Calculated change in volume per atom and distance to the site's neighbours of point defects in crystals that contain antimony

We calculated the change in volume per atom and distance to the site's neighbours of 14 point defects in crystals that contain antimony. The calculations used r2SCAN+rVV10 and were run in VASP.

```
crystal     crystal structure                                         defect  change in volume (%)  mean distance to neighbours (Å)
GeBi3SbTe7               P3m1                                       14.3% As                 -6.15                             2.85
LaPd2Sb2               P4/nmm                                         25% Ge                 -3.71                             2.56
Sn2Sb2Te5                 R3m                                         25% Mg                 -2.72                             2.97
GeSb2Te4                  R3m                     Rh-doped, cell of 28 atoms                 -2.65                             2.74
Ag3Sb                    Pmmn  25% Si, +2% biaxial strain in the (010) plane                 -1.97                             2.92
SnBiSbSe4                 R3m                     As-doped, cell of 28 atoms                 -1.56                             2.96
BSbN2                    P3m1                      S-doped, cell of 32 atoms                 -0.27                             1.98
YSb                 rock salt                                         25% Sn                  0.16                             3.10
SnSb4Se7                P-3m1                     Bi-doped, cell of 48 atoms                  0.75                             2.95
Li3Sb                P6_3/mmc                     Cd-doped, cell of 24 atoms                  0.89                             2.97
CsRbSb2O6               Fm-3m                                         25% Sn                  1.46                             2.10
CaSb2O6                 P-31m                                        16.7% N                  2.06                             2.07
GeSb2Te3Se                 Pm                      I-doped, cell of 28 atoms                  2.51                             3.04
GaBSb2                    R3m                                         25% Sn                  3.62                             2.74
```

The data give no clear trend between the change in volume per atom and the distance to the site's neighbours. Of the crystals in the table, 3 contain selenium. They average 2.98 Å in distance to the site's neighbours. The remaining crystals average 2.64 Å.